Calculations with MACE at the MACE-MPA-0 level have now been completed for 15 crystals that contain aluminium, and the table gives their formation energy, mean nearest-neighbour distance and density. Mean atomic masses were taken from the formulas, not from the calculations.

| crystal | formation energy (eV/atom) | mean atomic mass (u) | mean nearest-neighbour distance (Å) | density (g/cm³) |
|---|---|---|---|---|
| SrCaAl4Si4 (P2/m) | -0.30 | 34.8 | 2.631 | 2.65 |
| YAl2N3 (P-3m1) | -1.18 | 30.8 | 2.159 | 4.86 |
| TaMn2Al (Heusler) | -0.34 | 79.5 | 2.601 | 9.74 |
| LaAl4Bi3O12 (Im-3m) | -2.48 | 53.3 | 2.063 | 7.99 |
| Ta2Al3 (I4/mmm) | -0.15 | 88.6 | 2.818 | 8.89 |
| Al2O3 (Pna2_1) | -3.15 | 20.4 | 1.814 | 3.66 |
| Al4Cu3 (C2/m) | -0.11 | 42.7 | 2.608 | 5.06 |
| AlGa5As4P2 (R3) | -0.40 | 61.4 | 2.428 | 4.49 |
| Nb2AlCo7Mo3 (R3m) | -0.10 | 70.2 | 2.460 | 9.09 |
| Li2AlAuAs2 (R3m) | -0.44 | 64.6 | 2.534 | 5.70 |
| AlGa3In2N6 (P31m) | -0.47 | 45.8 | 1.966 | 5.95 |
| TiAl2BiO6 (R32) | -2.49 | 40.7 | 1.965 | 6.51 |
| Al3In3Sb4P2 (P3m1) | -0.18 | 81.2 | 2.587 | 4.58 |
| Al10Co3PtRh (Pm) | -0.53 | 49.6 | 2.439 | 5.22 |
| Al3InNi2 (Fmm2) | -0.35 | 52.2 | 2.522 | 5.74 |

The largest mean nearest-neighbour distance in the table belongs to Ta2Al3, at 2.818 Å, and the smallest to Al2O3, at 1.814 Å. Looking across the table, formation energy and mean nearest-neighbour distance tend to rise together, although the trend is not strict. Against this trend, Nb2AlCo7Mo3 has a higher formation energy than SrCaAl4Si4 (-0.10 eV/atom and -0.30 eV/atom), but its mean nearest-neighbour distance of 2.460 Å is smaller than the 2.631 Å of SrCaAl4Si4. AlGa3In2N6 and YAl2N3 also go against the tendency. Although the formation energy of AlGa3In2N6 is higher (-0.47 eV/atom against -1.18 eV/atom), its mean nearest-neighbour distance of 1.966 Å is smaller than the 2.159 Å found for YAl2N3.